With PBE in GPAW 26.7.0, we calculate the minimum direct gap and ionisation energy of 9 films that contain potassium and list them below. Before these calculations, we relax the crystal structures with PBEsol.

| crystal | crystal structure | film | minimum direct gap (eV) | ionisation energy (eV) |
|---|---|---|---|---|
| K3Sb(0001) | P6_3/mmc | 21.4 Å | 0.5 | 2.36 |
| KMgAs(11-20) | P6_3mc | 6.7 Å | 0.7 | 3.69 |
| K2MgH2F2(001) | I4/mmm | 13.3 Å | 3.7 | 4.27 |
| KBiS2(110) | P4/mmm | 17.8 Å | 0.2 | 4.32 |
| K2HfSb2S6(10-10) | P-3 | 5.9 Å | 1.0 | 4.32 |
| KTlBr2(11-20) | P-3m1 | 4.5 Å | 3.4 | 5.43 |
| RbKCl2(11-20) | R-3m | 9.0 Å | 4.1 | 5.58 |
| KCl(001) | rock salt | 12.5 Å | 5.0 | 6.16 |
| K2SiF6(110) | Fm-3m | 8.6 Å | 6.5 | 8.08 |

The ionisation energy and the minimum direct gap mostly go up together in this table. Compare KBiS2(110) and KMgAs(11-20). The ionisation energy of KBiS2(110) is higher, 4.32 eV against 3.69 eV, but its minimum direct gap is smaller: 0.2 eV against 0.7 eV. Of all entries, K2SiF6(110) shows the largest minimum direct gap (6.5 eV), while KBiS2(110) shows the smallest minimum direct gap (0.2 eV). For K2MgH2F2(001) and K2HfSb2S6(10-10), the ionisation energy is almost equal at 4.27 eV and 4.32 eV, whereas the minimum direct gap comes to 3.7 eV and 1.0 eV.